**Results for point defects in crystals that contain antimony: gap between filled and empty levels and defect formation energy**

For 6 point defects in crystals that contain antimony, the gap between filled and empty levels and defect formation energy were calculated with rev-vdW-DF2, using CP2K 2026.2. The results are given in the table below.

| crystal | crystal structure | defect | gap between filled and empty levels (eV) | defect formation energy (eV) |
|---|---|---|---|---|
| GeSb2Se4 | R3m | Se-on-Sb antisite (site 1 of 2), cell of 28 atoms | 0.00 | 1.4 |
| SnSb2Te4 | R-3m | Sb vacancy, cell of 27 atoms | 0.00 | 1.1 |
| Ge2Sb2Se5 | – | Sb-on-Ge antisite, sheet, cell of 36 atoms | 0.00 | 0.7 |
| Ge2BiSb3Te8 | Pm | Te vacancy (site 6 of 8), cell of 27 atoms | 0.20 | 1.4 |
| ScGe2SbTe5 | P3m1 | Sb-on-Sc antisite, cell of 36 atoms | 0.46 | 2.8 |
| K2Sb4S7 | C2/c | S vacancy (site 1 of 4), cell of 25 atoms | 0.83 | 1.6 |

In most cases, a larger gap between filled and empty levels goes together with a higher defect formation energy. Comparing the S vacancy in K2Sb4S7 with the Sb-on-Sc antisite in ScGe2SbTe5 shows an exception. The gap between filled and empty levels of the S vacancy in K2Sb4S7 is larger (0.83 eV against 0.46 eV), while its defect formation energy is lower (1.6 eV against 2.8 eV).